This table covers 14 crystals of space group P-6m2. Their mean nearest-neighbour distance and density of states near the Fermi level were obtained from calculations with PBEsol in GPAW.

| crystal | mean nearest-neighbour distance (Å) | DOS within 0.2 eV of the Fermi level (states/eV per atom) |
|---|---|---|
| TlBiS2 | 2.81 | 0.267 |
| AlAgAu4 | 2.68 | 0.283 |
| Ta3MoN4 | 2.20 | 0.366 |
| Li2CdPb | 2.68 | 0.461 |
| Ni3Ge2 | 2.34 | 0.470 |
| W3Mo2N5 | 2.16 | 0.551 |
| TaAl6W | 2.77 | 0.610 |
| VRuGe | 2.52 | 0.745 |
| Co2AsI | 2.47 | 0.823 |
| Co2NiCu | 2.44 | 0.893 |
| BaLu2Hf | 3.24 | 1.036 |
| V4P2O | 2.09 | 1.186 |
| AlRh3 | 2.58 | 1.222 |
| CoAu2Sn | 2.65 | 1.261 |

Across the table, the density of states near the Fermi level and the mean nearest-neighbour distance vary without a recognizable connection.